## Crystals of space group F-43m that contain oxygen compared by lattice parameter a, maximum atomic spin moment and formation energy

The table collects calculated lattice parameter a, maximum atomic spin moment and formation energy for 9 crystals of space group F-43m that contain oxygen. The method was PBE+U, and the program VASP.

```
crystal     a (Å)  max. spin moment of an atom (μB)  formation energy (eV/atom)
Cr6BiSbO12  9.950                               3.3                      -1.877
MgCr4CoO8   8.475                               3.0                      -2.383
ZnCr4CuO8   8.472                               3.0                      -2.091
VZnNi4O8    8.397                               1.7                      -1.534
CaMnCo4O8   8.383                               4.5                      -1.709
MnFeNi4O8   8.382                               4.2                      -1.338
TiNi4GeO8   8.365                               1.8                      -1.956
BeFe5O8     8.299                               4.2                      -1.786
TiNi4SiO8   8.272                               1.8                      -2.160
```

No crystal in the table exceeds Cr6BiSbO12 in lattice parameter a, which reaches 9.950 Å there, and none falls below TiNi4SiO8, at 8.272 Å. In this table, lattice parameter a and formation energy show no clear relation to each other. Dividing the table into the 3 crystals that contain chromium and those that do not gives mean lattice parameter a values of 8.966 Å and 8.350 Å respectively.